### The band gaps of crystals of space group P4mm that contain tin

For 7 crystals of space group P4mm that contain tin, the table shows the band gaps. These were obtained from r2SCAN calculations in GPAW. The geometry of each crystal was relaxed beforehand, using PBEsol. Unlike the other columns, the mean atomic mass comes from the formula alone.

| crystal | band gap (eV) | mean atomic mass (u) |
|---|---|---|
| CuAu2Sn | 0.00 | 144.05 |
| Al2CuSn | 0.00 | 59.05 |
| TiSnO3 | 1.17 | 42.91 |
| TiGe2SnO6 | 1.48 | 40.78 |
| SnPbO3 | 1.97 | 74.78 |
| NaLaTiSnO6 | 2.40 | 42.45 |
| ZrSnPb2O6 | 2.80 | 72.03 |

For these crystals, the mean atomic mass and the band gap appear unrelated. The mean atomic mass is almost equal for TiSnO3 (42.91 u) and NaLaTiSnO6 (42.45 u). The band gap, however, is 1.17 eV for TiSnO3 and 2.40 eV for NaLaTiSnO6.